### Point defects in crystals that contain silicon: outward shift of the neighbours and maximum shift of a host atom

Listed here are 18 point defects in crystals that contain silicon together with their outward shift of the neighbours and maximum shift of a host atom, each value having been calculated at the Tersoff level in LAMMPS.

```
crystal,crystal structure,defect,mean outward shift of neighbours (Å),max. shift of a host atom (Å)
SiGe,P3m1,"Si vacancy (site 3 of 6), cell of 35 atoms",-0.63,2.55
SiO2,P2_1,"O vacancy (site 1 of 4), cell of 35 atoms",-0.30,1.01
Si7C,Cm,"Si vacancy (site 6 of 7), −0.75% biaxial strain in the (001) plane, cell of 31 atoms",0.08,0.53
Si5C3,Cm,"C-on-Si antisite (next to 3 C), cell of 32 atoms",-0.24,0.34
Si7Ge5,Cm,"Si vacancy (site 5 of 7), cell of 35 atoms",0.18,0.27
SiC,Imm2,"Si vacancy (site 3 of 3), cell of 29 atoms",0.22,0.24
Si5Ge7,R3,"Si vacancy (site 3 of 5), cell of 23 atoms",0.15,0.21
Si3Ge,P3m1,"Ge vacancy (next to 1 Ge and 3 Si), cell of 35 atoms",0.17,0.19
SiGe5,Imm2,"Si vacancy, cell of 29 atoms",0.13,0.15
Si2Ge,P3m1,"Si-on-Ge antisite (site 2 of 4), cell of 48 atoms",-0.03,0.04
Si3Ge5,Cm,"Ge-on-Si antisite (site 1 of 6), cell of 32 atoms",0.03,0.04
Si5Ge2,R3m,"Ge-on-Si antisite (site 2 of 10), cell of 42 atoms",0.03,0.04
Si13Ge3,Pm,"Ge-on-Si antisite (site 12 of 13), cell of 32 atoms",0.03,0.04
Si5Ge3,C2/c,"Ge-on-Si antisite (site 3 of 3), cell of 32 atoms",0.03,0.04
SiGe15,Pm,"Si-on-Ge antisite (site 8 of 15), cell of 32 atoms",-0.03,0.03
Si7Ge3,Imm2,"Ge-on-Si antisite (site 4 of 4), cell of 30 atoms",0.03,0.03
SiGe2,P3m1,"Si-on-Ge antisite (site 3 of 8), cell of 36 atoms",-0.03,0.03
SiGe3,P3m1,"Si-on-Ge antisite (site 3 of 9), cell of 36 atoms",-0.03,0.03
```

In these data the outward shift of the neighbours shows no consistent dependence on the maximum shift of a host atom.